For 11 films with (010) faces, the electron affinity and band gap below were computed with HSE06@PBE using GPAW 26.7.0. All structures had been relaxed with r2SCAN first.

```
crystal          crystal structure             film  electron affinity (eV)  band gap (eV)
CaF2(010)                   Pmc2_1            4.2 Å                     2.0           8.37
CaCl2(010)                    Pnnm            9.6 Å                     2.0           6.75
PbCl2(010)                    Pnma            9.0 Å                     3.3           4.54
CaH2(010)                     Pnma            5.4 Å                     0.9           4.28
Ta2O5(010)                    Cmmm            6.5 Å                     3.0           3.79
MgCd2S3(010)                  Imm2            6.1 Å                     3.6           3.15
ZnCdSeS(010)                Pmc2_1           14.1 Å                     4.0           2.27
Cd2TeSe(010)                Pmn2_1            8.9 Å                     3.9           2.00
AlGa2As3(010)                 Imm2           12.1 Å                     3.9           1.56
AlGa3As2P2(010)                 Cm            9.8 Å                     4.1           1.54
SiGe3(010)                    Imm2  6.5 Å, H-capped                     3.3           1.50
```

AlGa3As2P2(010) has the largest electron affinity in the table, 4.1 eV, and CaH2(010) the smallest, 0.9 eV. In most pairs of crystals, the one with the larger electron affinity has the smaller band gap.

The trend fails for ZnCdSeS(010) against SiGe3(010). With the larger electron affinity (4.0 eV against 3.3 eV), ZnCdSeS(010) has the larger band gap (2.27 eV against 1.50 eV). The 3 crystals that contain calcium have a mean electron affinity of 1.6 eV, the others one of 3.6 eV.